Minimum optical phonon frequency, density and elastic constant C11 of crystals that contain platinum

The following table gathers the minimum optical phonon frequency, density and elastic constant C11 of 7 crystals that contain platinum. All values come from calculations with PET-OMat-S, carried out in UPET 0.3.1.

| crystal | min. optical phonon at Γ (cm⁻¹) | density (g/cm³) | C11 (GPa) |
|---|---|---|---|
| Co2NiPt3 (P-3m1) | -52 | 15.6 | 297.6 |
| TiPtN2 (R-3m) | -25 | 10.7 | 283.8 |
| Ni3PtGe4 (P4/mmm) | 15 | 9.8 | 123.5 |
| MnAl2Pt4Ir (R-3m) | 47 | 14.9 | 256.2 |
| SrZnGaPt (R3m) | 76 | 7.5 | 119.0 |
| ScTaFe3Pt3 (P-4m2) | 82 | 13.8 | 176.9 |
| PtRuSiGe (P4mm) | 96 | 11.1 | 169.2 |

The density is highest for Co2NiPt3, where it reaches 15.6 g/cm³, and lowest for SrZnGaPt, where it comes to 7.5 g/cm³. In most cases, a crystal with a higher elastic constant C11 also has a higher density, though this should be read as a tendency rather than a strict rule. TiPtN2 is one case that doesn't fit. Its elastic constant C11 of 283.8 GPa is higher than the 176.9 GPa of ScTaFe3Pt3. Its density of 10.7 g/cm³ is lower than the 13.8 g/cm³ of ScTaFe3Pt3. In the table of phonon frequencies, a negative entry should be read as an imaginary frequency, and an imaginary frequency tells us that the structure is not stable in this form.